Here 16 crystals that contain chlorine are set out with their formation energy, volume per atom and maximum zone-centre phonon frequency without LO shift. None of these figures is measured: each was computed with PET-MAD-S 1.6 in UPET 0.3.1. It should be borne in mind that such calculations cannot tell us whether every one of these crystals can be made. Some exist only on paper.

```
crystal              formation energy (eV/atom)  volume per atom (Å³)  max. phonon at Γ, no LO shift (cm⁻¹)
K2PbClF6 (Fm-3m)                        −2.0688                  21.2                                   496
Y2PICl2 (Pmmm)                          −1.8472                  29.3                                   248
K2ZnCl2F2 (I4/mmm)                      −2.2870                  23.2                                   487
BaMgCl2F2 (Cm)                          −3.2727                  21.2                                   500
Al2GaCl9 (P-3m1)                        −1.2987                  25.6                                   401
KNa2SbCl6 (P4/m)                        −1.5356                  30.8                                   356
CsCl (rock salt)                        −2.2577                  42.7                                   102
YH2Cl (P6/mmm)                          −1.2538                  16.9                                  1324
CsRbInCuCl6 (F-43m)                     −1.6256                  26.2                                   270
K5PS4Cl2 (Amm2)                         −1.5106                  30.5                                   532
Rb2ClF (P4/mmm)                         −2.4655                  30.5                                   183
Cs4ZnCl6 (Im-3m)                        −1.9981                  41.9                                   212
Na3ScCl4F2 (I4/mmm)                     −2.5395                  29.6                                   553
K2AgWCl6 (Fm-3m)                        −1.2121                  26.5                                   348
Cs2Rb2BrCl3 (P4mm)                      −2.1981                  34.2                                   142
Ca2AsCl (P3m1)                          −1.8974                  29.9                                   244
```

As a general tendency, where the volume per atom is larger, the maximum zone-centre phonon frequency without LO shift is lower. This does not hold for every pair. Although the volume per atom of K5PS4Cl2 (30.5 Å³) is larger than that of CsRbInCuCl6 (26.2 Å³), the maximum zone-centre phonon frequency without LO shift of K5PS4Cl2 is higher: 532 cm⁻¹ against 270 cm⁻¹.

The 4 crystals that contain caesium have a mean volume per atom of 36.2 Å³, while the others average 26.3 Å³. The largest volume per atom in the table belongs to CsCl, at 42.7 Å³, and the smallest to YH2Cl, at 16.9 Å³.